For 6 crystals of the NiAs type that contain nitrogen, we calculate the lattice parameter a and density with rSCAN, running the calculations in VASP 6.6.1, and collect the results in the table below. The mean atomic mass does not come from the calculations. It follows directly from the chemical formula.

```
crystal,a (Å),mean atomic mass (u),density (g/cm³)
InN,3.26,64,8.2
ZrN,3.20,53,7.0
VN,2.75,32,6.3
WN,2.83,99,16.4
NbN,2.94,53,8.0
CrN,2.69,33,6.8
```

The highest density belongs to WN (16.4 g/cm³) and the lowest to VN (6.3 g/cm³). Where the density is higher, the mean atomic mass tends to be higher too. The density of a crystal is the mean atomic mass divided by the volume per atom. In units of u and Å³, this ratio times 1.6605 gives g/cm³.